# Crystals of three elements: volume per atom, density and formation energy

The volume per atom, density and formation energy were calculated for 7 crystals of three elements. The method is PBE. The program is Quantum ESPRESSO.

| crystal | structure | volume per atom (Å³) | density (g/cm³) | formation energy (eV/atom) |
|---|---|---|---|---|
| KTaO3 | Amm2 | 13.007 | 6.844 | -2.66 |
| TaNb3P4 | Cmmm | 16.269 | 7.445 | -0.59 |
| ZrHfSi4 | Amm2 | 16.606 | 6.367 | -0.61 |
| Nb6ZnSn | Pm-3 | 18.121 | 8.494 | -0.05 |
| Ba2SO5 | C2/m | 18.692 | 4.294 | -2.29 |
| Ga4SbAs3 | P-43m | 25.310 | 5.129 | -0.28 |
| GaIn5Sb6 | C2/m | 28.173 | 6.751 | 0.02 |

Crystals with a larger volume per atom mostly have a higher formation energy. One exception is Ba2SO5. It has a larger volume per atom than TaNb3P4 (18.692 Å³ against 16.269 Å³), but a lower formation energy (-2.29 eV/atom against -0.59 eV/atom). The formation energy is highest for GaIn5Sb6 (0.02 eV/atom) and lowest for KTaO3 (-2.66 eV/atom).

With PBE, volumes usually come out slightly too large. Densities come out slightly too low.